Calculated outward shift of the neighbours and gap between filled and empty levels for point defects in crystals that contain tin

Below are the calculated outward shift of the neighbours and gap between filled and empty levels of 11 point defects in crystals that contain tin. The calculations used r2SCAN as implemented in the unnamed plane-wave code.

```
crystal	crystal structure	defect	mean outward shift of neighbours (Å)	gap between filled and empty levels (eV)
Si7Sn3	R3m	Sn vacancy (site 3 of 3), cell of 29 atoms	-0.610	0.00
Si2Ge3Sn	I-4m2	Si vacancy, +1% biaxial strain in the (001) plane, cell of 53 atoms	-0.172	0.00
Cu4SnP10	R3m	Cu vacancy (3-fold site), cell of 29 atoms	-0.077	0.00
SnPb5Se2S4	Cmmm	S-on-Pb antisite (site 3 of 3), cell of 24 atoms	0.117	0.00
Si2SnC3	Cm	Si vacancy (site 1 of 4), cell of 23 atoms	0.429	0.00
ZnSnP2	P-4m2	P-on-Zn antisite, cell of 32 atoms	0.034	0.00
Si3SnO8	C2/m	Si vacancy (site 2 of 2), cell of 47 atoms	0.112	0.00
Si9Sn	R3m	Sn-on-Si antisite (site 1 of 9), cell of 30 atoms	0.172	0.07
TiSnS4	Imma	Sn-on-Ti antisite, cell of 36 atoms	0.105	0.56
MnSnO3	R-3	Sn-on-Mn antisite, cell of 40 atoms	0.115	1.22
SiGe2SnO8	P1	O vacancy (site 2 of 8), cell of 35 atoms	-0.257	3.87
```

Among these crystals, the Si vacancy in Si2SnC3 has the largest outward shift of the neighbours, 0.429 Å, and the Sn vacancy in Si7Sn3 has the smallest, -0.610 Å. In this table, outward shift of the neighbours and gap between filled and empty levels show no clear relation to each other.